# Table of net spin moment per atom outside the frozen 4f shells and formation energy for crystals of space group R-3m

Using VASP and PBE, we calculated the net spin moment per atom outside the frozen 4f shells and formation energy of 9 crystals of space group R-3m, and the table that follows lists them for each crystal.

| crystal | net moment per atom, without frozen 4f (μB) | formation energy (eV/atom) |
|---|---|---|
| NdCo12B6 | 0.368 | -0.35 |
| Sm2Co2Ru15 | 0.262 | 0.13 |
| Dy2Y2Ga5Co9 | 0.137 | -0.38 |
| Tm2Ni17B3 | 0.010 | -0.19 |
| Ho2Ni17C3 | 0.001 | -0.12 |
| NdFe12C6 | 0.000 | 0.01 |
| Ho3Ni7C2 | 0.000 | -0.28 |
| Dy4Ni9Si5 | 0.000 | -0.70 |
| Sm4Cr3P6 | 0.000 | -0.03 |

The formation energy and the net spin moment per atom outside the frozen 4f shells do not appear to be related in any clear way for these crystals. The formation energy ranges from -0.70 eV/atom for Dy4Ni9Si5 up to 0.13 eV/atom for Sm2Co2Ru15.